Listed here are the density of states near the Fermi level, net spin moment per atom and volume per atom of 9 crystals of space group Pm-3m. Each value was computed with PBEsol in the unnamed code.

| crystal | DOS within 0.2 eV of the Fermi level (states/eV per atom) | net moment per atom (μB) | volume per atom (Å³) |
|---|---|---|---|
| DyRh3C | 1.924 | 0.987 | 13.983 |
| ErRh3C | 1.096 | 0.571 | 13.903 |
| Hf3VN4 | 0.452 | 0.222 | 10.897 |
| Mn3AlC | 0.726 | 0.749 | 10.613 |
| Mn3GaN | 0.657 | 0.558 | 10.314 |
| Fe4N | 1.154 | 1.540 | 10.043 |
| Mn4N | 0.951 | 0.312 | 10.010 |
| Co4N | 1.316 | 1.235 | 9.886 |
| Cr4C3N | 0.907 | 0.625 | 8.288 |

Most pairs of crystals follow one pattern. The one with the larger net spin moment per atom also has the higher density of states near the Fermi level. Not every pair fits. For Mn3AlC the net spin moment per atom is 0.749 μB, for ErRh3C it is 0.571 μB, so Mn3AlC has the larger net spin moment per atom. Its density of states near the Fermi level, 0.726 states/eV per atom, is still lower than that of ErRh3C, 1.096 states/eV per atom.